**Calculated formation energy, mean nearest-neighbour distance and density of crystals that contain tantalum**

The table below lists the formation energy, mean nearest-neighbour distance and density of 12 crystals that contain tantalum, as calculated with PBEsol in VASP 6.6.1. The mean atomic mass is taken from the chemical formula and does not depend on the calculations.

```json
[
  {"crystal": "Ta3NbO10 (P4mm)", "formation energy (eV/atom)": -2.72, "mean nearest-neighbour distance (Å)": 1.91, "density (g/cm³)": 5.007, "mean atomic mass (u)": 57},
  {"crystal": "ZrTa2NiSi4 (Pm)", "formation energy (eV/atom)": -0.50, "mean nearest-neighbour distance (Å)": 2.41, "density (g/cm³)": 8.475, "mean atomic mass (u)": 78},
  {"crystal": "Ta3CoS6 (P6_322)", "formation energy (eV/atom)": -1.10, "mean nearest-neighbour distance (Å)": 2.34, "density (g/cm³)": 8.244, "mean atomic mass (u)": 79},
  {"crystal": "TiTaC (Imma)", "formation energy (eV/atom)": -0.62, "mean nearest-neighbour distance (Å)": 2.11, "density (g/cm³)": 10.098, "mean atomic mass (u)": 80},
  {"crystal": "TiTa5C3N3 (Imm2)", "formation energy (eV/atom)": -0.79, "mean nearest-neighbour distance (Å)": 2.09, "density (g/cm³)": 12.353, "mean atomic mass (u)": 86},
  {"crystal": "HfTaPb2O6 (P4/mmm)", "formation energy (eV/atom)": -2.38, "mean nearest-neighbour distance (Å)": 2.19, "density (g/cm³)": 10.658, "mean atomic mass (u)": 87},
  {"crystal": "TiTaSe4 (Cmmm)", "formation energy (eV/atom)": -0.81, "mean nearest-neighbour distance (Å)": 2.50, "density (g/cm³)": 6.743, "mean atomic mass (u)": 91},
  {"crystal": "Ta8NbWC10 (P2/m)", "formation energy (eV/atom)": -0.58, "mean nearest-neighbour distance (Å)": 2.21, "density (g/cm³)": 14.059, "mean atomic mass (u)": 92},
  {"crystal": "Ta2Nb3As5 (R-3m)", "formation energy (eV/atom)": -0.18, "mean nearest-neighbour distance (Å)": 2.60, "density (g/cm³)": 9.516, "mean atomic mass (u)": 102},
  {"crystal": "Ta4C3 (R-3m)", "formation energy (eV/atom)": -0.66, "mean nearest-neighbour distance (Å)": 2.18, "density (g/cm³)": 14.835, "mean atomic mass (u)": 109},
  {"crystal": "Ta2ZnMo (Heusler)", "formation energy (eV/atom)": 0.06, "mean nearest-neighbour distance (Å)": 2.76, "density (g/cm³)": 13.467, "mean atomic mass (u)": 131},
  {"crystal": "Ta2W3 (C2/m)", "formation energy (eV/atom)": -0.07, "mean nearest-neighbour distance (Å)": 2.73, "density (g/cm³)": 18.554, "mean atomic mass (u)": 183}
]
```

Looking at the mean nearest-neighbour distance column, Ta2ZnMo stands at the top with 2.76 Å, whereas Ta3NbO10, at 1.91 Å, has the smallest mean nearest-neighbour distance of the table. For most pairs of crystals in the table, the one whose formation energy is higher also has the larger mean nearest-neighbour distance. The comparison between TiTaC and Ta3CoS6 departs from this pattern, since TiTaC has the higher formation energy, -0.62 eV/atom against -1.10 eV/atom, while its mean nearest-neighbour distance is smaller, 2.11 Å against 2.34 Å.